### Results for films with (11-20) faces: electron affinity, ionisation energy and band gap

We computed electron affinity, ionisation energy and band gap with PBEsol in Quantum ESPRESSO for 10 films with (11-20) faces, and the table gives the results. The geometries come from an earlier relaxation with PBE.

| crystal | crystal structure | film | electron affinity (eV) | ionisation energy (eV) | band gap (eV) |
|---|---|---|---|---|---|
| Al2Ga2InAs5(11-20) | R3m | 6.2 Å | 4.817 | 5.17 | 0.351 |
| Al2AsP(11-20) | R3m | 17.9 Å | 4.511 | 5.45 | 0.937 |
| GeTe(11-20) | R3m | 4.2 Å | 4.148 | 4.67 | 0.518 |
| BN(11-20) | wurtzite | 3.8 Å | 4.144 | 6.26 | 2.116 |
| Al2CS(11-20) | R3m | 10.4 Å | 3.928 | 4.82 | 0.889 |
| AlBN2(11-20) | R3m | 5.7 Å | 2.890 | 5.30 | 2.406 |
| Li3LaSeC(11-20) | P3m1 | 8.1 Å | 2.155 | 3.28 | 1.127 |
| Y2O3(11-20) | P-3m1 | 7.3 Å | 1.637 | 4.43 | 2.792 |
| BaSrO2(11-20) | R-3m | 9.6 Å | 1.335 | 2.85 | 1.514 |
| BaSrF4(11-20) | R-3m | 4.3 Å | 1.108 | 6.92 | 5.817 |

On the whole, a crystal with a larger band gap usually has a smaller electron affinity. The tendency does not hold for BN(11-20) compared with Li3LaSeC(11-20). Although the band gap of BN(11-20) is larger, at 2.116 eV against 1.127 eV, its electron affinity of 4.144 eV is larger than the 2.155 eV of Li3LaSeC(11-20). The largest electron affinity in the table belongs to Al2Ga2InAs5(11-20) (4.817 eV), the smallest to BaSrF4(11-20) (1.108 eV).